## Results for crystals of two elements: density, elastic constant C33 and elastic constant C13

We calculated the density, elastic constant C33 and elastic constant C13 of 15 crystals of two elements with LDA. The runs were done in VASP 6.6.1. The table below collects the results.

```
crystal,structure,density (g/cm³),C33 (GPa),C13 (GPa)
RbC8,P6/mmm,2.6,56.43,11.4
GeS,R3m,4.6,67.97,37.8
Si3Sn,P-4m2,3.7,126.30,54.6
AlH3,R-3c,1.6,129.72,21.9
MgH2,rutile,1.5,140.44,33.5
AlP,NiAs type,3.1,195.73,77.7
SiGe,wurtzite,4.0,199.87,30.3
SrO,NiAs type,5.3,250.72,42.8
MoAs,I4_1md,9.0,270.44,158.7
MoSn2,P6_222,9.8,290.93,93.6
NiW,P4/mmm,15.9,393.26,242.0
MnNi2,CdI2 type,9.5,525.10,156.0
SiC,wurtzite,3.3,561.12,58.1
WP,WC type,12.6,562.39,192.5
WN,WC type,16.5,780.39,299.2
```

The elastic constant C33 reaches its maximum of 780.39 GPa for WN. Its minimum, 56.43 GPa, belongs to RbC8. We observe a positive trend between the elastic constant C33 and the elastic constant C13. Exceptions may occur. Compare SiGe with Si3Sn. The elastic constant C33 is higher for SiGe (199.87 GPa against 126.30 GPa). The elastic constant C13 is lower for SiGe (30.3 GPa against 54.6 GPa). The mean elastic constant C33 is 578.68 GPa over the 3 crystals that contain tungsten. It is 234.56 GPa over the remaining crystals.